Below are 13 crystals of space group F-43m. For each one the table gives the formation energy, shear modulus, elastic constant C44 and elastic constant C12, as calculated with SevenNet-l3i5 in SevenNet.

| crystal | formation energy (eV/atom) | shear modulus (GPa) | C44 (GPa) | C12 (GPa) |
|---|---|---|---|---|
| MgZnIn4O8 | -1.7022 | 55.9 | 67 | 108.3 |
| LiZr4CuS8 | -1.4271 | 18.7 | 22 | 64.4 |
| MgZnAl4O8 | -2.8091 | 94.5 | 132 | 148.8 |
| Al4CdSnO8 | -2.3405 | 36.2 | 32 | 137.5 |
| SrScIr4 | -0.4733 | 45.4 | 64 | 170.7 |
| TiSiO4 | -2.9049 | 24.3 | 32 | 94.5 |
| MgZnGa4O8 | -1.9541 | 70.7 | 99 | 135.6 |
| VCr4CuS8 | -0.7019 | 34.5 | 36 | 68.1 |
| HfSiO4 | -3.0687 | 22.3 | 29 | 97.3 |
| TiAlWMo | -0.2335 | 43.1 | 65 | 172.4 |
| ZrSiO4 | -2.9760 | 19.1 | 25 | 94.4 |
| SnSiO4 | -1.9797 | 21.0 | 33 | 91.1 |
| SrTiGaIr | -0.0867 | 31.8 | 44 | 106.6 |

The highest shear modulus in the table belongs to MgZnAl4O8 (94.5 GPa). The lowest shear modulus belongs to LiZr4CuS8 (18.7 GPa). On the whole, shear modulus and elastic constant C44 go together here: where the shear modulus is higher, the elastic constant C44 is usually higher too.

Exceptions exist. Take Al4CdSnO8: its shear modulus, 36.2 GPa, is higher than that of SrTiGaIr, 31.8 GPa. Yet its elastic constant C44, 32 GPa, is lower than that of SrTiGaIr, 44 GPa. A mean shear modulus of 73.7 GPa applies to the 3 crystals that contain magnesium, against 29.6 GPa for all other entries. In the series MgZnAl4O8 94.5 GPa, MgZnGa4O8 70.7 GPa, MgZnIn4O8 55.9 GPa, only one element changes, moving down its group, and the shear modulus falls at every step.